Below are minimum direct gap and volume per atom for 12 crystals of space group R-3m that contain phosphorus, as obtained from calculations with PBE in GPAW. Unlike the other columns, the mean atomic mass does not come from the calculations but from the formula.

```
crystal,mean atomic mass (u),minimum direct gap (eV),volume per atom (Å³)
NaPF4,21.66,3.14,12.323
BP,20.89,2.42,11.822
Li4CdP2,28.87,1.40,19.323
K4BeP2,32.48,1.18,32.632
GaP,50.35,1.10,21.414
K4ZnP2,40.53,1.04,34.664
K4HgP2,59.85,1.03,36.411
Mn2PCl,44.08,0.98,17.853
K4CdP2,47.25,0.93,36.719
Li4PCl,15.70,0.80,18.635
AlP,28.98,0.76,21.530
InP,72.90,0.49,26.509
```

A higher mean atomic mass mostly goes with a larger volume per atom in this table. The tendency does not hold for GaP compared with K4BeP2. With mean atomic mass values of 50.35 u and 32.48 u, their volumes per atom are 21.414 Å³ and 32.632 Å³, so the volume per atom of GaP is smaller. The 4 crystals that contain potassium have a mean volume per atom of 35.106 Å³. For the others the mean is 18.676 Å³.

Volumes from PBE usually come out slightly larger than measured ones, which makes the densities slightly too low.